# Calculated volume per atom and density for crystals that contain palladium

Table of volume per atom and density for 15 crystals that contain palladium. The calculations were done in the unnamed code with r2SCAN+rVV10. Mean atomic mass is worked out from the formula, not computed in the runs.

```
crystal     structure  volume per atom (Å³)  density (g/cm³)  mean atomic mass (u)
PdS2             Pbca                19.050            4.955                 56.85
PdSi2        fluorite                15.909            5.657                 54.20
Al5CoPd3         Imm2                13.901            6.810                 57.01
Ta2PdP3F3          Cm                16.044            7.110                 68.69
ScZnPd           Cmcm                16.849            7.121                 72.25
HfPdSe4          P2/m                23.186            7.171                100.13
In4CuPd        P4/mmm                20.980            8.300                104.87
In4CoPd        P4/mmm                20.256            8.534                104.11
AuPdSn8          C222                24.335            8.550                125.31
Ni2Pd4Si3        Amm2                12.909            8.966                 69.70
NiPdB          P4/mbm                10.134            9.609                 58.64
Cu3Pd      Cu3Au type                12.214           10.097                 74.26
AuPdSb         P4/nmm                20.734           11.350                141.72
InAu2Pd         I-4m2                17.188           14.858                153.79
AuPd           P4/mmm                15.899           15.843                151.69
```

There is a general tendency for a higher density to come with a higher mean atomic mass. NiPdB and HfPdSe4 don't fit this. The density of NiPdB is higher (9.609 g/cm³ vs. 7.171 g/cm³), but its mean atomic mass of 58.64 u is lower than the 100.13 u of HfPdSe4.

The lower density of HfPdSe4 comes from its atoms taking up more room: 23.186 Å³ per atom for HfPdSe4, 10.134 Å³ for NiPdB. That outweighs the heavier atoms, since density is mean atomic mass over volume per atom. The 4 crystals that contain gold have a mean density of 12.650 g/cm³. For the others the mean is 7.666 g/cm³. The density of AuPd is highest in the table at 15.843 g/cm³, while that of PdS2 is lowest at 4.955 g/cm³.